This data set holds 11 crystals that contain germanium with their volume per atom and longitudinal speed of sound, all calculated with MACE-MPA-0+D3(BJ) using MACE.

| crystal | structure | volume per atom (Å³) | longitudinal speed of sound (km/s) |
|---|---|---|---|
| HfGeO4 | Pmn2_1 | 11.0 | 6.57 |
| SiGe2PbO8 | Cmmm | 10.2 | 7.16 |
| ZrSiGePbO8 | I-4 | 10.8 | 6.38 |
| SiGeSn2O8 | Pmmm | 10.5 | 7.80 |
| Zr3GeO8 | C2/m | 12.2 | 7.50 |
| Hf2Zn2GeO8 | C2/m | 12.3 | 3.79 |
| Si2GeSnO8 | Pmmm | 9.5 | 8.73 |
| SiGeSn2O8 | P2_1 | 10.4 | 7.76 |
| Zn2Cd2GeSnO8 | Pmm2 | 12.5 | 5.66 |
| HfGeO4 | P2_12_12 | 10.7 | 6.01 |
| ZrNiGe | half-Heusler | 16.6 | 5.98 |

The volume per atom was largest for ZrNiGe and smallest for Si2GeSnO8, with values of 16.6 Å³ and 9.5 Å³. Where the longitudinal speed of sound was higher, the volume per atom was mostly smaller. An example that did not follow was Zr3GeO8 against HfGeO4 (P2_12_12). The longitudinal speed of sound was 7.50 km/s for Zr3GeO8 and 6.01 km/s for HfGeO4 (P2_12_12), yet the volume per atom of Zr3GeO8 (12.2 Å³) was larger than that of HfGeO4 (P2_12_12) (10.7 Å³). The 3 crystals that contain zirconium had a mean volume per atom of 13.2 Å³, the others one of 10.9 Å³. Although HfGeO4 (P2_12_12) and ZrNiGe were close in longitudinal speed of sound, at 6.01 km/s and 5.98 km/s, their volumes per atom of 10.7 Å³ and 16.6 Å³ were clearly apart.